**Crystals that contain ruthenium, calculated minimum optical phonon frequency, elastic constant C11 and Young's modulus**

Listed below are 9 crystals that contain ruthenium together with their minimum optical phonon frequency, elastic constant C11 and Young's modulus. All values were calculated with PET-OMat-S using UPET.

| crystal | min. optical phonon at Γ (cm⁻¹) | C11 (GPa) | Young's modulus (GPa) |
|---|---|---|---|
| MgRuO3 (R-3) | 132.05 | 188.8 | 133.89 |
| Al4NiPtRu2 (R-3m) | 130.60 | 318.5 | 226.40 |
| Ti2Al3PtRu4 (R3m) | 109.49 | 344.0 | 274.47 |
| Zr2RuN3 (P-3m1) | 108.00 | 458.6 | 349.69 |
| CoRuSi2Ge2 (R-3m) | 98.22 | 176.4 | 102.62 |
| YAl8Ru4 (I4/mmm) | 72.85 | 251.9 | 174.77 |
| Ti2RuBiO6 (R3) | 65.95 | 236.5 | 134.74 |
| VRuSi (P-62m) | 47.44 | 334.8 | 215.74 |
| Ta2CuRu (P4/mmm) | 39.28 | 227.8 | 92.79 |

The Young's modulus of Zr2RuN3, 349.69 GPa, is the highest value in the table. At the other end, 92.79 GPa is obtained for Ta2CuRu. Crystals with a higher Young's modulus tend to have a higher elastic constant C11 as well. An exception is found for MgRuO3 and Ta2CuRu: the Young's modulus of MgRuO3 is higher (133.89 GPa against 92.79 GPa), yet its elastic constant C11 is lower (188.8 GPa against 227.8 GPa).